This table contains 10 crystals of space group C222 that contain oxygen with their lattice parameter c, lattice parameter b, band gap and mean nearest-neighbour distance, calculated with PBEsol in GPAW 26.7.0.

```
crystal    c (Å)  b (Å)  band gap (eV)  mean nearest-neighbour distance (Å)
Zr2HfSiO8  5.476  10.14           3.42                                 1.92
SiC2O6     5.007   8.14           6.49                                 1.40
TiSn2O6    6.459  10.19           2.95                                 1.86
Ti3VO8     5.333   9.47           0.00                                 1.92
ZrSi3O8    5.172   9.06           4.31                                 1.81
Zr2HfGeO8  5.529  10.36           3.71                                 1.98
GeC2O6     5.159   8.22           4.05                                 1.42
Zr2HfSnO8  5.623  10.64           4.09                                 2.05
ZrGe3O8    5.372   9.56           2.53                                 1.92
Zr2HfTiO8  5.566  10.38           3.01                                 2.01
```

The data show a general tendency for lattice parameter b to increase as lattice parameter c increases. TiSn2O6 and Zr2HfTiO8 do not follow this tendency. The lattice parameter c of TiSn2O6 is larger (6.459 Å vs. 5.566 Å), yet its lattice parameter b is smaller than that of Zr2HfTiO8 (10.19 Å vs. 10.38 Å). Crystals that contain titanium (3 entries) have a mean lattice parameter c of 5.786 Å, the others one of 5.334 Å.